# Overview of volume per atom, band gap and formation energy in crystals of space group Imm2

Below are the volume per atom, band gap and formation energy of 15 crystals of space group Imm2. All values were calculated with r2SCAN+D3(BJ) using the unnamed code.

\begin{tabular}{lrrr}
\hline
crystal & volume per atom (Å³) & band gap (eV) & formation energy (eV/atom) \\
\hline
MgZn2Te3 & 29.7 & 2.200 & -0.69 \\
Zn4CdTe4Se & 28.0 & 1.601 & -0.58 \\
Cd3SeS2 & 26.1 & 1.341 & -0.81 \\
Ga3Sb2P & 25.3 & 0.558 & -0.28 \\
In5AsP3N & 23.5 & 0.253 & -0.23 \\
WMo3Se8 & 20.5 & 1.002 & -0.72 \\
Ga5AsP4 & 20.4 & 1.683 & -0.50 \\
ZrHfGa2P4F2 & 18.8 & 0.154 & -1.14 \\
TaWMo2S8 & 18.2 & 0.000 & -1.10 \\
NbWMo2S8 & 18.2 & 0.000 & -1.10 \\
TaMo3S8 & 18.2 & 0.000 & -1.11 \\
WMo3S8 & 17.9 & 1.013 & -1.05 \\
VWMo2S8 & 17.7 & 0.000 & -1.05 \\
HfTaNbC3 & 11.4 & 0.000 & -0.89 \\
ScB3N4 & 10.6 & 0.000 & -0.55 \\
\hline
\end{tabular}

Band gap averages 1.315 eV among the 3 crystals that contain selenium and 0.488 eV among the others. The table shows a tendency for a larger band gap to go along with a larger volume per atom. Not every pair follows this. For WMo3S8, the band gap is larger than for ZrHfGa2P4F2 (1.013 eV against 0.154 eV), but the volume per atom is smaller (17.9 Å³ against 18.8 Å³).